# Calculated densities for crystals of three elements

We calculate the densities of 10 crystals of three elements with PET-MAD-S 1.6, running UPET 0.3.1, and collect the results in this table. The formula alone fixes the mean atomic mass, so this column is not a calculated result.

| crystal | structure | mean atomic mass (u) | density (g/cm³) |
|---|---|---|---|
| Ag8SnSe6 | Pmn2_1 | 97 | 6.912 |
| Si7Ge4C3 | R3m | 37 | 3.844 |
| GeSnN2 | Ima2 | 55 | 6.590 |
| BaTiO3 | R-3 | 47 | 5.407 |
| CdHgS2 | Cm | 94 | 6.073 |
| Pb5Se2S3 | Imm2 | 129 | 7.645 |
| Mg3As2P4 | P-43m | 39 | 2.906 |
| Si10Ge5Sn | P1 | 48 | 3.642 |
| Na3AuI4 | R-3m | 97 | 5.055 |
| Cs2HgO2 | I4/mmm | 100 | 5.815 |

At 7.645 g/cm³, the density of Pb5Se2S3 is the highest in the table. Mg3As2P4 sits at the other end with 2.906 g/cm³. A higher density generally goes with a higher mean atomic mass in this table.

GeSnN2 breaks the pattern relative to Na3AuI4. Its density is higher (6.590 g/cm³ against 5.055 g/cm³), while its mean atomic mass is lower (55 u against 97 u). Density equals mean atomic mass over volume per atom. The mean atomic mass is higher for Na3AuI4, but its volume per atom of 31.8 Å³ exceeds the 13.8 Å³ of GeSnN2, so Na3AuI4 has the lower density.